## Ionisation energy, electron affinity and band gap of films with (100) faces that contain nitrogen

The table below lists ionisation energy, electron affinity and band gap for 9 films with (100) faces that contain nitrogen, all calculated with PBE+D3(BJ) in CP2K. The crystal structures had been relaxed with PBE before these calculations.

```
crystal          crystal structure                    film  ionisation energy (eV)  electron affinity (eV)  band gap (eV)
ZnGeN2(100)                 Pna2_1                   5.5 Å                   5.661                    4.18          1.482
CsCSN(100)                       –   8 Å, S at the surface                   5.385                    1.36          4.026
Al2GaAsN2(100)                P2_1                  15.5 Å                   5.379                    3.74          1.638
Al5P4N(100)                   Imm2                   5.6 Å                   5.339                    4.89          0.446
GaInN2(100)                 Pmn2_1                   5.1 Å                   5.325                    4.77          0.557
Cs2SeC2SN2(100)                  –  8 Å, Se at the surface                   5.274                    1.47          3.804
Cs2C2SN2O(100)                   –   8 Å, O at the surface                   5.229                    1.08          4.145
ZnSnN2(100)                 Pca2_1                   5.9 Å                   5.139                    4.65          0.488
Cs2TeC2SN2(100)                  –  8 Å, Te at the surface                   5.062                    1.49          3.575
```

There is a tendency for band gap and electron affinity to move in opposite directions: where the band gap is larger, the electron affinity is usually smaller. Compare GaInN2(100) with ZnSnN2(100): GaInN2(100) has the larger band gap, 0.557 eV against 0.488 eV, while its electron affinity of 4.77 eV is larger than the 4.65 eV of ZnSnN2(100). Al5P4N(100) has the largest electron affinity here (4.89 eV), and Cs2C2SN2O(100) the smallest (1.08 eV). Splitting the table, the 4 crystals that contain sulfur average 1.35 eV in electron affinity, and the others 4.45 eV.